**Crystals of four elements: band gap, volume per atom and density**

Each row of the table belongs to one of 9 crystals of four elements and shows its band gap, volume per atom and density, as VASP 6.6.1 calculates them with r2SCAN+D4.

```
crystal     structure  band gap (eV)  volume per atom (Å³)  density (g/cm³)
Li2H2SeO5        P2_1            5.0                 10.88            2.669
BaAlAuH6        F-43m            0.0                 12.72            5.328
Mg6SbPN2       P4/mmm            1.7                 15.16            3.576
CsKH2F4          I422            7.3                 16.02            3.239
Al2GaAs2P        Imm2            1.8                 21.76            3.872
Al4GaInAs6       C222            1.8                 23.45            4.379
CsGaSeO          Pmm2            0.0                 25.17            4.907
Mg2GaAgSe4     Pmn2_1            2.1                 25.30            4.447
In4SbAs2P         R3m            0.0                 29.11            5.433
```

The mean band gap is 4.1 eV among the 3 crystals that contain hydrogen, compared with 1.2 eV among the others. The density and the band gap tend to move in opposite directions: a higher density usually comes with a smaller band gap. Mg2GaAgSe4 runs against this tendency: its density is higher than that of Mg6SbPN2 (4.447 g/cm³ against 3.576 g/cm³), yet its band gap is larger (2.1 eV against 1.7 eV).

The results do not tell us whether each of these crystals can be made. Some are known only on paper.